Oxygen vacancies: maximum shift of a host atom, maximum atomic spin moment and gap between filled and empty levels

We calculated the maximum shift of a host atom, maximum atomic spin moment and gap between filled and empty levels of 9 oxygen vacancies with r2SCAN, using VASP 6.6.1. The values are collected below.

```
crystal    crystal structure                                              defect  max. shift of a host atom (Å)  max. spin moment of an atom (μB)  gap between filled and empty levels (eV)
TaVO5                   Pnma           O vacancy (site 1 of 4), cell of 27 atoms                          0.337                             1.454                                      0.00
TiO2                I4_1/amd                         O vacancy, cell of 29 atoms                          0.134                             0.009                                      0.00
Ta2CoO6             P4_2/mnm           O vacancy (site 1 of 2), cell of 35 atoms                          0.278                             2.557                                      0.00
YTaO4                  I-4m2          O vacancy (next to 2 Ta), cell of 29 atoms                          0.115                             0.000                                      0.17
Na14Mn2O9                P-3           O vacancy (site 2 of 3), cell of 24 atoms                          0.176                             4.334                                      0.45
MoPO5                   P4/n           O vacancy (1-fold site), cell of 27 atoms                          0.514                             2.222                                      0.77
MnWO4                   P2/c  O vacancy (next to 1 Mn and 2 W), cell of 23 atoms                          0.135                             4.475                                      0.92
MgCr2O4             I4_1/amd                         O vacancy, cell of 27 atoms                          0.056                             3.034                                      1.85
MnAl2O4               spinel                         O vacancy, cell of 27 atoms                          0.317                             4.459                                      1.94
```

At the two ends of the maximum shift of a host atom range are the O vacancy in MoPO5, with 0.514 Å, and the O vacancy in MgCr2O4, with 0.056 Å. We see no clear link between the maximum atomic spin moment and the maximum shift of a host atom among these crystals.